Calculated values of formation energy, volume per atom and density of states near the Fermi level follow for 10 crystals that contain iron. Method: PBE. Program: Quantum ESPRESSO.

| crystal | structure | formation energy (eV/atom) | volume per atom (Å³) | DOS within 0.2 eV of the Fermi level (states/eV per atom) |
|---|---|---|---|---|
| Fe2Co2N | P4/mmm | -0.0185 | 10.6 | 0.9 |
| FeNi7 | Fm-3m | -0.0386 | 11.0 | 1.2 |
| Fe2Ni3 | I4/mmm | -0.0654 | 11.2 | 0.7 |
| Fe2CoNi | I-4m2 | -0.0166 | 11.4 | 0.8 |
| VFeCoGe | F-43m | -0.2245 | 11.8 | 0.5 |
| Fe5CoRh4 | P4/m | -0.0590 | 13.2 | 0.9 |
| LiFeP | P4/nmm | -0.6630 | 13.3 | 0.5 |
| ZrFePdSi2 | I-4m2 | -0.6665 | 14.8 | 0.5 |
| FeNiAu2 | P4/mmm | 0.1418 | 14.9 | 1.3 |
| FePtSb | P-62m | 0.1473 | 17.1 | 1.2 |

At the top of the range in formation energy stands FePtSb, with 0.1473 eV/atom. At the bottom stands ZrFePdSi2, with -0.6665 eV/atom. As a rule, though with exceptions, a crystal with a higher density of states near the Fermi level here also has a higher formation energy.

Not every pair follows the tendency. FeNi7 has a higher density of states near the Fermi level than Fe2CoNi (1.2 states/eV per atom and 0.8 states/eV per atom), but its formation energy is lower (-0.0386 eV/atom and -0.0166 eV/atom). Taking the 4 crystals that contain nickel, the formation energy averages 0.0053 eV/atom, against -0.2474 eV/atom for the remainder.